Computed mean nearest-neighbour distance, degree of spin polarisation near the Fermi level, density and net spin moment per atom for crystals that contain titanium

The mean nearest-neighbour distance, degree of spin polarisation near the Fermi level, density and net spin moment per atom shown here for 8 crystals that contain titanium were not measured but calculated, with PBEsol as implemented in VASP 6.6.1. The calculations themselves did not show that all the crystals were attainable, and some were known only as theoretical structures.

| crystal | mean nearest-neighbour distance (Å) | degree of spin polarisation (%) | density (g/cm³) | net moment per atom (μB) |
|---|---|---|---|---|
| LuTiAl2O6 (P4/mmm) | 1.95 | 99.90 | 6.5 | 0.1 |
| ScTiGa2O6 (R3) | 1.95 | 97.34 | 5.2 | 0.1 |
| TiMnPb2O6 (P4/mmm) | 2.07 | 93.66 | 8.8 | 0.3 |
| TiTaO4 (P-4m2) | 1.98 | 81.57 | 8.1 | 0.1 |
| SmTi2AlN (P4/mmm) | 2.31 | 59.84 | 5.8 | 1.2 |
| Ti2Ta3Sn2C3 (P3m1) | 2.22 | 27.59 | 8.8 | 0.1 |
| HfTi2CrN4 (Cmmm) | 2.10 | 17.83 | 8.3 | 0.1 |
| GdTiGe (I4/mmm) | 2.80 | 8.27 | 7.4 | 2.9 |

The degree of spin polarisation near the Fermi level and the mean nearest-neighbour distance tended to move in opposite directions: where the degree of spin polarisation near the Fermi level was higher, the mean nearest-neighbour distance was usually smaller. This did not hold for SmTi2AlN and HfTi2CrN4. The degree of spin polarisation near the Fermi level of SmTi2AlN, 59.84 %, exceeded that of HfTi2CrN4, 17.83 %, but the mean nearest-neighbour distance of SmTi2AlN was larger, at 2.31 Å against 2.10 Å. Of the crystals in the table, LuTiAl2O6 had the highest degree of spin polarisation near the Fermi level, at 99.90 %, and GdTiGe the lowest, at 8.27 %.